In this example we look at 6 crystals of space group Cc that contain sulfur. For each of them the table gives the lattice parameter c, formation energy and minimum direct gap, all calculated with LDA using VASP.

```
crystal   c (Å)  formation energy (eV/atom)  minimum direct gap (eV)
Li2GeS3  6.3124                     -0.9920                    2.536
MgZn2S3  6.5993                     -1.0918                    2.491
Zn3SeS2  6.6043                     -0.8123                    1.797
Ag2GeS3  6.6047                     -0.2859                    0.270
Au2GeS3  6.6386                     -0.1271                    0.243
Cu2GeS3  6.3622                     -0.4469                    0.209
```

- As a rule of thumb for this table, a higher formation energy mostly comes with a larger lattice parameter c, even if not every pair of crystals follows it.
- We should not expect the rule to hold for every pair. For Li2GeS3 and MgZn2S3, the formation energy values are -0.9920 eV/atom and -1.0918 eV/atom, so Li2GeS3 has the higher one, but the lattice parameter c values are 6.3124 Å and 6.5993 Å, and the lattice parameter c of Li2GeS3 is smaller.
- The series Cu2GeS3 6.3622 Å, Ag2GeS3 6.6047 Å, Au2GeS3 6.6386 Å replaces one element by the next one down its group, and the lattice parameter c increases with each replacement.
- Of all the crystals listed, Au2GeS3 has the largest lattice parameter c (6.6386 Å) and Li2GeS3 the smallest (6.3124 Å).